**Computed values of distance to the site's neighbours and gap between filled and empty levels: point defects in crystals that contain scandium**

For each of 8 point defects in crystals that contain scandium, the table gives distance to the site's neighbours and gap between filled and empty levels. The values come from calculations with r2SCAN, carried out in the unnamed plane-wave code.

```
crystal	crystal structure	defect	mean distance to neighbours (Å)	gap between filled and empty levels (eV)
Sc3GaO6	R-3	Pb-doped, cell of 40 atoms	2.29	0.41
Sc2O3	C2/m	Y-doped, cell of 45 atoms	2.25	4.09
YSc4InN6	Cm	Ti-doped, cell of 24 atoms	2.20	0.00
Sc3AlInN5	Cm	O-doped, cell of 30 atoms	2.29	0.00
Sc7AlN8	C2/m	S-doped, cell of 32 atoms	2.41	0.00
ScTaO4	P2/c	Y-doped, cell of 24 atoms	2.24	4.68
ScFeBi2O6	R3	16.7% Cl	2.90	0.47
ScInSe2	R3m	Br-doped, cell of 28 atoms	2.81	0.00
```

The data give no consistent trend of gap between filled and empty levels with distance to the site's neighbours. Averaged over the 4 crystals that contain oxygen, the gap between filled and empty levels is 2.41 eV. Over the others it is 0.00 eV.